Below are minimum direct gap, volume per atom and density for 14 crystals that contain zirconium. Every value is a calculated result. The calculations used r2SCAN and were run in GPAW.

```
crystal       structure  minimum direct gap (eV)  volume per atom (Å³)  density (g/cm³)
ZrTiSn2S8          C2/m                    0.511                  22.9              3.8
ZrC         zinc blende                    0.749                  16.4              5.2
ZrHfTeO3           Pmm2                    1.296                  18.3              6.7
ZrHfSeO3           Pmm2                    1.455                  16.1              6.8
ZrSnPb2O6         Fm-3m                    3.004                  13.9              8.6
BaSrZrPbO6        F-43m                    3.111                  14.9              6.9
Zr3SiO8            Immm                    3.119                  11.5              5.2
PbZrO3             Pnma                    3.124                  14.1              8.2
CaZr2PbO6        P4/mmm                    3.395                  14.1              6.2
BaSrZrHfO6        F-43m                    3.998                  14.4              6.8
BaSrZr2O6          Imm2                    4.096                  14.4              5.8
CaZrAl2O6           R32                    4.263                   9.9              4.7
ZrHfO4            I-4m2                    4.877                  14.2              6.5
ZrHfO4         P2_12_12                    4.993                  12.3              7.5
```

The volume per atom is largest for ZrTiSn2S8 (22.9 Å³) and smallest for CaZrAl2O6 (9.9 Å³). The minimum direct gap and the volume per atom mostly move in opposite directions. Where the minimum direct gap is larger, the volume per atom is usually smaller.

ZrHfO4 (I-4m2) and Zr3SiO8 are an example of an exception. Although the minimum direct gap of ZrHfO4 (I-4m2) is larger, at 4.877 eV against 3.119 eV, its volume per atom is larger, at 14.2 Å³ against 11.5 Å³. The comparison of BaSrZrHfO6 with ZrSnPb2O6 gives another exception. BaSrZrHfO6 reaches the larger minimum direct gap of the two, with 3.998 eV for BaSrZrHfO6 and 3.004 eV for ZrSnPb2O6. For volume per atom, the value of BaSrZrHfO6 is larger, with 14.4 Å³ for BaSrZrHfO6 and 13.9 Å³ for ZrSnPb2O6.